# Computed density, volume per atom and formation energy across crystals of space group I-4

For 15 crystals of space group I-4, the density, volume per atom and formation energy were calculated with SevenNet-l3i5, using SevenNet 0.13.0, and the results are collected in the table. Unlike the other columns, the mean atomic mass needs no calculation. It is fixed by the chemical formula.

| crystal | mean atomic mass (u) | density (g/cm³) | volume per atom (Å³) | formation energy (eV/atom) |
|---|---|---|---|---|
| ZrHfNbAlO8 | 43.13 | 6.6 | 10.89 | -3.051 |
| MgZnHg2Te4 | 125.16 | 6.0 | 34.41 | -0.418 |
| ScGaIn2N4 | 50.04 | 5.7 | 14.52 | -0.482 |
| LiScZrHfO6 | 41.76 | 5.5 | 12.65 | -3.020 |
| ZnGaInTe4 | 108.62 | 5.4 | 33.27 | -0.395 |
| LaScNb2O8 | 41.47 | 5.3 | 12.93 | -2.987 |
| ZrHf2TiS8 | 62.71 | 5.1 | 20.51 | -1.261 |
| Ga2CdSe4 | 81.11 | 5.0 | 27.18 | -0.625 |
| YNbSi2O8 | 30.50 | 4.9 | 10.27 | -2.797 |
| Sc2CdTe4 | 101.82 | 4.5 | 37.72 | -0.834 |
| ZnIn2S4 | 60.47 | 4.0 | 25.01 | -0.638 |
| ZnGa2S4 | 47.58 | 3.7 | 21.60 | -0.736 |
| SiGeO4 | 27.45 | 2.8 | 16.05 | -2.197 |
| ZnAl2S4 | 35.37 | 2.8 | 21.35 | -1.026 |
| TiGeO4 | 30.75 | 2.3 | 21.77 | -2.324 |

Crystals with a larger volume per atom tend to have a higher formation energy as well. The volume per atom of TiGeO4 is larger than that of ScGaIn2N4, 21.77 Å³ compared with 14.52 Å³, and still its formation energy is lower: -2.324 eV/atom for TiGeO4, -0.482 eV/atom for ScGaIn2N4.